Crystals of three elements and their mean nearest-neighbour distance and elastic constant C44

This table covers 12 crystals of three elements. For each, it gives the mean nearest-neighbour distance and elastic constant C44. We calculated them with rVV10 in VASP 6.6.1.

```
crystal,structure,mean nearest-neighbour distance (Å),C44 (GPa)
BaTiO3,cubic perovskite,2.19,119.9
GeSnS2,P4/mmm,2.86,22.1
B2PN,P-6m2,1.69,7.1
WMoS4,P-6m2,2.44,14.2
PbZrO3,cubic perovskite,2.27,64.4
Pb3I5Br,P3m1,3.24,7.1
WMoSe4,P-6m2,2.58,14.1
GePbC2,P-6m2,2.06,9.0
GePbO2,P4/nmm,2.24,18.0
WMoTe4,P-6m2,2.77,16.0
GeSnSe2,P4/mmm,2.98,21.5
ZrTeSe,P6_3mc,2.81,5.1
```

The elastic constant C44 ranges from 5.1 GPa for ZrTeSe to 119.9 GPa for BaTiO3. In this set, the elastic constant C44 does not follow the mean nearest-neighbour distance in any clear way. The series WMoS4 14.2 GPa, WMoSe4 14.1 GPa, WMoTe4 16.0 GPa changes one element down a group. Its elastic constant C44 follows no single direction.